Minimum direct gaps in a set of crystals that contain caesium

This table collects revPBE+D3(BJ) results for the minimum direct gaps of 7 crystals that contain caesium. I performed the calculations with Quantum ESPRESSO. For the crystal structures, I relied on a prior relaxation performed with PBE. The column of mean atomic masses reflects only the composition given by each formula, not the calculations.

```
crystal           minimum direct gap (eV)  mean atomic mass (u)
CsBe2BO3F2 (R32)                      6.3                    28
Cs2Se (Pnma)                          2.0                   115
CsSrI3 (P1)                           4.1                   120
Cs2Se (P6_3/mmc)                      2.0                   115
CsSrBr3 (P1)                          4.7                    92
CsSrCl3 (P1)                          5.5                    65
Cs2Se (P2_1/c)                        2.0                   115
```

A higher mean atomic mass mostly goes along with a smaller minimum direct gap in this set. An exception is found for CsSrI3 and Cs2Se (Pnma): the mean atomic mass of CsSrI3 is higher (120 u against 115 u), yet its minimum direct gap is larger (4.1 eV against 2.0 eV).

The minimum direct gap decreases monotonically in the series CsSrCl3 5.5 eV, CsSrBr3 4.7 eV, CsSrI3 4.1 eV. The mean minimum direct gap is 2.0 eV for the 3 crystals that contain selenium and 5.2 eV for those that do not.